Calculated values of Poisson's ratio and mean nearest-neighbour distance for 11 crystals that contain oxygen are collected in the table. The calculations used r2SCAN in the unnamed plane-wave code.

| crystal | structure | Poisson's ratio | mean nearest-neighbour distance (Å) |
|---|---|---|---|
| CsScWMoO8 | P3m1 | 0.23 | 1.91 |
| BaCaHf2O6 | P4/mmm | 0.26 | 2.23 |
| Gd4BiSbO4 | P4/mmm | 0.30 | 2.51 |
| CdO | zinc blende | 0.43 | 2.20 |
| Nb3GeO8 | P4/mmm | 0.32 | 2.09 |
| SnSiO4 | P-42_1m | 0.26 | 1.83 |
| Gd2O3 | P-4m2 | 0.32 | 2.30 |
| ZnCd3O4 | P-43m | 0.42 | 2.06 |
| CsLiWO4 | F-43m | 0.33 | 2.04 |
| Ca3MgO4 | P4/mmm | 0.21 | 2.24 |
| LaLuAl2O6 | P-3m1 | 0.33 | 1.94 |

The mean nearest-neighbour distance does not follow the Poisson's ratio in any clear way across these crystals. The mean nearest-neighbour distance is largest for Gd4BiSbO4 (2.51 Å) and smallest for SnSiO4 (1.83 Å).